The table lists the ionisation energy, band gap and electron affinity of 10 films that contain tellurium, as calculated with rSCAN in VASP. Relaxation of the crystal structures had been carried out with PBE in advance.

\begin{tabular}{lrrrrr}
\hline
crystal & crystal structure & film & ionisation energy (eV) & band gap (eV) & electron affinity (eV) \\
\hline
MgTe(110) & zinc blende & 11.5 Å & 6.14 & 2.85 & 3.287 \\
Ba2Te3(110) & I4\_1md & 7.0 Å & 4.36 & 0.91 & 3.448 \\
KInTe2(101) & I4/mcm & 11.4 Å & 5.07 & 1.54 & 3.533 \\
HgCdTe2(11-20) & R3m & 4.7 Å & 5.51 & 1.83 & 3.680 \\
GeSnTeS(010) & Cm & 8.4 Å & 4.97 & 0.99 & 3.977 \\
Ge2SnTe2Se(11-20) & P3m1 & 8.5 Å & 4.99 & 0.87 & 4.117 \\
MgHg2Te2Se(100) & I-4m2 & 4.6 Å & 5.70 & 1.46 & 4.246 \\
TlMo3Te3(0001) & P6\_3/m & 9.2 Å & 4.63 & 0.19 & 4.443 \\
Sb2Te2Se(010) & Pm & 10.5 Å & 5.05 & 0.35 & 4.696 \\
RuTeSe(100) & Pmn2\_1 & 9.9 Å & 5.11 & 0.17 & 4.931 \\
\hline
\end{tabular}

Where the band gap is larger, the electron affinity is usually smaller. HgCdTe2(11-20) does not follow this tendency. Compared with Ba2Te3(110), it has the larger band gap (1.83 eV against 0.91 eV), but the larger electron affinity (3.680 eV against 3.448 eV). The largest band gap in the table is found for MgTe(110) (2.85 eV), the smallest for RuTeSe(100) (0.17 eV).